Zinc vacancies: maximum shift of a host atom and outward shift of the neighbours

The following table collects the maximum shift of a host atom and outward shift of the neighbours for 7 zinc vacancies. Every entry comes from a calculation with Stillinger-Weber in LAMMPS 22 Jul 2025.

\begin{tabular}{lrrrr}
\hline
crystal & crystal structure & defect & max. shift of a host atom (Å) & mean outward shift of neighbours (Å) \\
\hline
ZnCdHgTe3 & P3m1 & Zn vacancy, −2.4\% biaxial strain in the (0001) plane, cell of 23 atoms & 1.00 & -0.321 \\
Zn3Cd3SeS5 & Cm & Zn vacancy (site 1 of 3), cell of 23 atoms & 0.20 & 0.105 \\
Zn4Te2SeS & P3m1 & Zn vacancy (next to 3 S and 1 Te), cell of 31 atoms & 0.29 & 0.207 \\
Zn2SeS & R3m & Zn vacancy (next to 1 S and 3 Se), cell of 27 atoms & 0.33 & -0.222 \\
ZnS & R3m & Zn vacancy (site 5 of 5), cell of 29 atoms & 0.33 & -0.323 \\
Zn3Te2Se & Cmc2\_1 & Zn vacancy (site 1 of 3), cell of 23 atoms & 0.38 & -0.371 \\
Zn3TeSeS & P3m1 & Zn vacancy (next to 3 Se and 1 Te), +0.75\% biaxial strain in the (0001) plane, cell of 23 atoms & 0.07 & 0.040 \\
\hline
\end{tabular}

Here the two properties run against each other: where the maximum shift of a host atom is larger, the outward shift of the neighbours is usually smaller. An exception appears with the Zn vacancy in Zn4Te2SeS and the Zn vacancy in Zn3TeSeS. Although the Zn vacancy in Zn4Te2SeS has the larger maximum shift of a host atom (0.29 Å against 0.07 Å), its outward shift of the neighbours of 0.207 Å is larger than the 0.040 Å of the Zn vacancy in Zn3TeSeS. The outward shift of the neighbours ranges from -0.371 Å for the Zn vacancy in Zn3Te2Se up to 0.207 Å for the Zn vacancy in Zn4Te2SeS.